**Crystals that contain mercury: effective electron mass and band gap**

The table below lists the effective electron mass and band gap of 7 crystals that contain mercury, all calculated with r2SCAN in GPAW 26.7.0. Structural relaxation was done separately, with PBEsol, before the properties were calculated.

```
crystal       structure  electron mass (mₑ)  band gap (eV)
Zn2HgTeS2          P3m1               0.091            0.3
Zn2CdHgSe4         P3m1               0.079            0.7
In2HgTe4            I-4               0.096            1.0
Rb4HgP2            R-3m               0.305            1.1
Li2HgSiTeSe3         Cm               0.180            1.4
Al2HgTe4            I-4               0.283            1.5
HgF2           fluorite               0.319            1.7
```

A larger effective electron mass usually goes together with a larger band gap in this table. A case that does not fit is that of Zn2HgTeS2 and Zn2CdHgSe4. The effective electron mass is 0.091 mₑ for Zn2HgTeS2 and 0.079 mₑ for Zn2CdHgSe4, and the band gap is 0.3 eV and 0.7 eV, so the crystal with the larger effective electron mass here has the smaller band gap. The values of effective electron mass span the interval between Zn2CdHgSe4, at 0.079 mₑ, and HgF2, at 0.319 mₑ.